Crystals that contain indium: formation energy and density

Below are the formation energy and density of 18 crystals that contain indium. All values were calculated with PBEsol using Quantum ESPRESSO.

```
crystal	structure	formation energy (eV/atom)	density (g/cm³)
HfInAu	half-Heusler	-0.44	12.47
AlIn3N4	R-3m	-0.15	7.75
Ga2In4Sb3P3	Cm	-0.12	5.28
InBAs2	R3m	0.26	5.60
CsInTe3	P2_1/c	-0.53	5.21
In2SbP	R-3m	-0.01	6.68
Sc3AlIn3N7	Cm	-0.96	6.31
ScInN2	R3m	-0.88	5.26
GaInO3	R-3	-1.78	6.94
GaIn3SbAs3	Pm	-0.15	5.58
Ga5InAs5N	P3m1	-0.13	5.45
In3AsP2	P3m1	-0.20	5.07
Ga3In2N5	R3m	-0.31	6.50
Ga2InAs3	Imm2	-0.26	5.43
AlInB6N8	Cm	-0.82	4.08
AlIn4BN6	P3m1	-0.16	6.16
Al2GaInS6	Pm	-0.80	3.15
In5Sb3P2	R3m	-0.08	5.42
```

Put side by side, the density and formation energy values show no clear pattern. Averaged over the 5 crystals that contain arsenic, the formation energy is -0.10 eV/atom. The other crystals average -0.54 eV/atom. InBAs2 comes out on top for formation energy with 0.26 eV/atom, while GaInO3 sits at the bottom with -1.78 eV/atom.